Here we have 6 crystals of space group P3_121 that contain oxygen. Their minimum direct gaps were computed with PW91, using GPAW. For the structures, we relied on a prior relaxation with PBEsol. The mean atomic mass in the table is not a calculated result: it follows directly from the chemical formula.

```
crystal,mean atomic mass (u),minimum direct gap (eV)
B2O3,13.9,6.71
SiO2,20.0,6.20
Al2O3,20.4,3.73
TiO2,26.6,3.37
Ga2O3,37.5,1.82
In2O3,55.5,0.49
```

Looking at the minimum direct gap, B2O3 sits at the top with 6.71 eV, while In2O3 is at the bottom with 0.49 eV. Rank the crystals by minimum direct gap, turn the list around, and you have their ranking by mean atomic mass, exactly. Here the minimum direct gap decreases step by step as one element moves down its group: B2O3 6.71 eV, Al2O3 3.73 eV, Ga2O3 1.82 eV, In2O3 0.49 eV.